This table summarizes calculated values of minimum direct gap and ionisation energy for 6 films that contain gallium. Each value comes from vdW-DF-cx, as implemented in VASP. All calculations start from crystal structures that were first relaxed with PBE.

```
crystal            crystal structure    film  minimum direct gap (eV)  ionisation energy (eV)
CsGaS2(001)                     C2/c   8.3 Å                    2.499                     5.3
GaN(110)                 zinc blende   6.4 Å                    1.666                     5.9
AlGa2Sb2As(11-20)               P3m1   6.5 Å                    0.435                     4.9
AlGa2As3(010)                   Imm2  18.3 Å                    0.973                     5.2
AlGaTlP3(010)                   Imm2   4.0 Å                    1.343                     5.4
BaGaCuP2(100)                  I-4m2   7.9 Å                    0.249                     3.8
```

The ionisation energy ranges from 3.8 eV for BaGaCuP2(100) to 5.9 eV for GaN(110). On the whole, the ionisation energy is higher where the minimum direct gap is larger, although the trend is not strict. Among the departures from this tendency is CsGaS2(001). Its minimum direct gap of 2.499 eV exceeds the 1.666 eV of GaN(110), whereas its ionisation energy (5.3 eV) is lower than the 5.9 eV found for GaN(110).